The table below lists the substitution energy, density of states near the Fermi level and change in volume per atom of 13 arsenic-doped crystals, all calculated with PBEsol in the unnamed plane-wave code.

```
crystal      crystal structure                      defect  substitution energy (eV)  DOS within 0.4 eV of the Fermi level (states/eV per atom)  change in volume (%)
Ti3Ta2Si3                 Ama2  As-doped, cell of 32 atoms                       0.1                                                        0.8                   0.2
Si6GeC5                     Cm  As-doped, cell of 48 atoms                      -0.1                                                        0.1                  -0.2
ZrTiPd2Si4                  Pm  As-doped, cell of 32 atoms                       0.0                                                        0.4                   0.6
MoN                     P6_3mc  As-doped, cell of 48 atoms                       4.4                                                        0.4                   0.7
CoPdSi                   P-62m  As-doped, cell of 27 atoms                       0.8                                                        0.8                   0.8
SiSn                        Cm  As-doped, cell of 32 atoms                       0.0                                                        0.2                  -1.3
Ir                         fcc  As-doped, cell of 36 atoms                       1.3                                                        0.9                   0.3
LaSi                      Pnma  As-doped, cell of 32 atoms                      -0.7                                                        0.8                   0.2
Y4TaN5                      I4  As-doped, cell of 40 atoms                       3.5                                                        0.2                   3.6
FeGe2                   I4/mcm  As-doped, cell of 24 atoms                       0.2                                                        0.6                   0.2
Ti3Co3SiGe2                P-6  As-doped, cell of 27 atoms                      -0.5                                                        0.8                  -0.2
Pd                         fcc  As-doped, cell of 27 atoms                      -1.3                                                        1.5                   0.1
Si5Ge3C2                    Cm  As-doped, cell of 30 atoms                      -0.1                                                        0.1                  -0.3
```

The change in volume per atom spans from -1.3 % for As-doped SiSn to 3.6 % for As-doped Y4TaN5. The change in volume per atom and the substitution energy mostly rise together here. As-doped LaSi and As-doped SiSn go against this. Although As-doped LaSi has the larger change in volume per atom of the two, 0.2 % against -1.3 %, its substitution energy is lower, -0.7 eV against 0.0 eV. Among the crystals that contain silicon, 8 in all, the mean change in volume per atom is 0.0 %, while the remaining crystals average 1.0 %. Each defect is neutral, and its energy is computed for atoms exchanged with the pure elements.